For 14 films that contain oxygen I calculated the surface energy and mean nearest-neighbour distance with SevenNet-0, using SevenNet, and collected the results below.

| crystal | crystal structure | film | surface energy (J/m²) | mean nearest-neighbour distance (Å) |
|---|---|---|---|---|
| Bi2SO2(100) | I4/mmm | 7.6 Å | 0.31 | 2.32 |
| SiGeO4(010) | Cmmm | 12.4 Å | 0.91 | 1.81 |
| ScGaHgO4(11-20) | R3m | 5.0 Å | 0.44 | 1.90 |
| La2SO2(11-20) | P-3m1 | 4.1 Å | 0.73 | 2.34 |
| VO2(100) | P4_2/mnm | 4.6 Å | 0.65 | 1.82 |
| MgScGaO4(11-20) | R3m | 8.3 Å | 1.13 | 1.95 |
| CaHfO2F2(11-20) | R3m | 3.7 Å | 0.62 | 2.07 |
| TiO2(001) | C2/m | 18.8 Å | 0.36 | 1.87 |
| LaSO(110) | Cmce | 8.2 Å | 0.73 | 2.21 |
| ZnO(10-10) | wurtzite | 11.2 Å | 0.83 | 1.95 |
| HfO2(001) | I4_1/amd | 7.8 Å | 1.26 | 2.07 |
| Cu2O(111) | Pn-3m | 10.0 Å | 0.70 | 1.85 |
| ThZrTiO6(010) | Cm | 3.9 Å | 0.71 | 1.95 |
| ZrO2(110) | I4_1/amd | 4.2 Å | 1.60 | 1.98 |

The surface energy runs from 0.31 J/m² for Bi2SO2(100) up to 1.60 J/m² for ZrO2(110). Surface energy and mean nearest-neighbour distance show no clear connection in this set of crystals.